Calculated effective hole mass and lattice parameter a for 9 crystals of space group Pm (GFN1-xTB, tblite). The mean atomic mass is not a calculated result but follows from the formula.

```
crystal     hole mass (mₑ)  a (Å)  mean atomic mass (u)
ZrSi2N4                1.9   8.14                    29
TiSi4GeN8              2.1   7.89                    25
Si5SnN8                2.2   7.83                    27
Cu5AgI6                0.8   7.66                    99
W2Mo2Se5S3             1.1   5.68                    88
W3MoSe4S4              0.8   5.63                    91
W4Se5S3                0.7   5.62                   102
WMoS4                  0.8   5.60                    68
TiSi8SnC10             1.2   5.50                    26
```

There is a general tendency here for a higher mean atomic mass to go with a smaller effective hole mass. ZrSi2N4 goes against this: its mean atomic mass is higher than that of TiSi8SnC10 (29 u against 26 u), yet its effective hole mass of 1.9 mₑ is larger than the 1.2 mₑ of TiSi8SnC10. The 3 crystals that contain nitrogen have a mean effective hole mass of 2.1 mₑ, the others one of 0.9 mₑ. Si5SnN8 has the largest effective hole mass, at 2.2 mₑ. W4Se5S3 has the smallest, at 0.7 mₑ. Whether every crystal here can be made is not something these calculations show. Some are purely on paper.